### How crystals that contain magnesium differ in band gap, volume per atom and density

None of the values below were measured. The band gap, volume per atom and density of these 12 crystals that contain magnesium were calculated with LDA+U in SIESTA. No calculation was needed for the mean atomic mass, which the formula determines.

```
crystal           mean atomic mass (u)  band gap (eV)  volume per atom (Å³)  density (g/cm³)
MgF2 (rutile)                     20.8          6.837                10.645              3.2
MgTiO3 (R-3)                      24.0          3.844                10.162              3.9
MgTiO3 (R3c)                      24.0          3.529                10.050              4.0
MgVF5 (C2/c)                      24.3          2.117                11.951              3.4
Mg2CrMoO8 (Amm2)                  27.0          2.793                12.107              3.7
MgV2ZnF10 (C2)                    27.3          2.121                11.999              3.8
MgNbVO6 (Cm)                      29.3          2.633                11.296              4.3
Mg2TiSnO6 (R3)                    31.1          3.209                10.696              4.8
MgCo2O3 (P3m1)                    31.7          0.828                11.559              4.6
MgVSbO6 (Cm)                      32.6          2.038                11.450              4.7
MgSnO3 (R-3)                      38.2          2.595                11.239              5.6
MgTaVO6 (Cm)                      39.1          2.573                11.291              5.8
```

As a rule, the band gap falls as the volume per atom rises in this table. Not every pair fits. With a volume per atom of 12.107 Å³, Mg2CrMoO8 is ahead of MgVSbO6 at 11.450 Å³, but its band gap of 2.793 eV is larger than the 2.038 eV of MgVSbO6. Also at odds with the tendency are MgF2 and MgTiO3 (R3c). Of the two, MgF2 has the larger volume per atom, at 10.645 Å³ against 10.050 Å³ for MgTiO3 (R3c), and yet its band gap of 6.837 eV is larger than the 3.529 eV of MgTiO3 (R3c). For volume per atom, the 3 crystals that contain titanium average 10.303 Å³, against 11.504 Å³ for the others. Looking at volume per atom alone, Mg2CrMoO8 leads with 12.107 Å³, and MgTiO3 (R3c) trails with 10.050 Å³. In volume per atom, MgF2 and Mg2TiSnO6 hardly differ (10.645 Å³ and 10.696 Å³), yet the band gap of MgF2 is 6.837 eV while that of Mg2TiSnO6 is 3.209 eV.